We start with a table of 15 films that contain aluminium. Its columns show the surface energy and mean nearest-neighbour distance, each calculated with MACE at the MACE-MPA-0 level.

| crystal | crystal structure | film | surface energy (J/m²) | mean nearest-neighbour distance (Å) |
|---|---|---|---|---|
| AlAg(11-20) | WC type | 7.4 Å | 0.826 | 2.7196 |
| Al2CuAg(11-20) | R3m | 4.3 Å | 0.961 | 2.5993 |
| Al3Rh(111) | Cu3Au type | 8.9 Å | 0.841 | 2.5947 |
| AlRu(110) | CsCl type | 6.3 Å | 2.270 | 2.5783 |
| Al3Ru2(001) | I4/mmm | 14.3 Å | 1.446 | 2.5415 |
| AlInSbAs(11-20) | R3m | 3.9 Å | 0.206 | 2.5394 |
| AlIn4SbP4(100) | I-4 | 14.0 Å | 0.718 | 2.5139 |
| Al2NiCu(110) | P4/mmm | 8.2 Å | 1.226 | 2.4814 |
| AlNiCu2(11-20) | P3m1 | 5.3 Å | 1.422 | 2.4097 |
| AlCo(11-20) | R-3m | 5.4 Å | 1.782 | 2.4020 |
| AlP(110) | zinc blende | 11.6 Å | 0.852 | 2.3451 |
| Al2Ga2AsP3(010) | Cm | 3.9 Å | 0.638 | 2.3230 |
| ZrAlC2(110) | P4/mmm | 4.6 Å | 1.285 | 2.1839 |
| AlBiO3(11-20) | R3c | 10.7 Å | 0.765 | 1.9172 |
| AlGa2N3(11-20) | P3m1 | 9.5 Å | 1.728 | 1.8879 |

The mean nearest-neighbour distance ranges from 1.8879 Å for AlGa2N3(11-20) up to 2.7196 Å for AlAg(11-20). Knowing the surface energy of a crystal in this table tells us little about its mean nearest-neighbour distance.